This log entry collects the mean nearest-neighbour distance, density and maximum atomic spin moment of 17 crystals that contain cobalt, calculated at the PBE level in VASP 6.6.1.

| crystal | mean nearest-neighbour distance (Å) | density (g/cm³) | max. spin moment of an atom (μB) |
|---|---|---|---|
| CoH (rock salt) | 1.85 | 7.86 | 1.2 |
| CdCoC2S6 (R-3) | 1.88 | 3.71 | 0.7 |
| MgCoO2 (P3m1) | 1.98 | 3.97 | 2.5 |
| Co2Ge (Pnma) | 2.37 | 9.08 | 0.8 |
| MnFe2Co (C2/m) | 2.45 | 8.21 | 2.4 |
| Mn2CoCuGe2 (P-6m2) | 2.45 | 8.13 | 2.9 |
| Fe2Co2NiPt (P4mm) | 2.46 | 11.02 | 2.8 |
| MnFeCo2 (P4/mmm) | 2.46 | 8.14 | 3.1 |
| Fe4Co3 (R-3m) | 2.50 | 8.28 | 2.5 |
| NbAlCoNi (P4mm) | 2.52 | 7.58 | 0.1 |
| Co2Rh (P-6m2) | 2.52 | 9.99 | 1.9 |
| CoAg (Fdd2) | 2.53 | 9.57 | 1.8 |
| AlCo2Ag (P-6m2) | 2.53 | 7.86 | 1.1 |
| MnCo9PtRu (P3m1) | 2.53 | 10.39 | 3.0 |
| AlCoCu2 (P-3m1) | 2.58 | 7.05 | 1.7 |
| CoW7 (Im-3m) | 2.73 | 17.87 | 1.4 |
| Ta4Co2WMo (P4/nmm) | 2.74 | 14.72 | 1.1 |

Across these crystals, density and maximum atomic spin moment do not follow each other in any evident way. The largest maximum atomic spin moment in the table belongs to MnFeCo2 (3.1 μB), the smallest maximum atomic spin moment to NbAlCoNi (0.1 μB).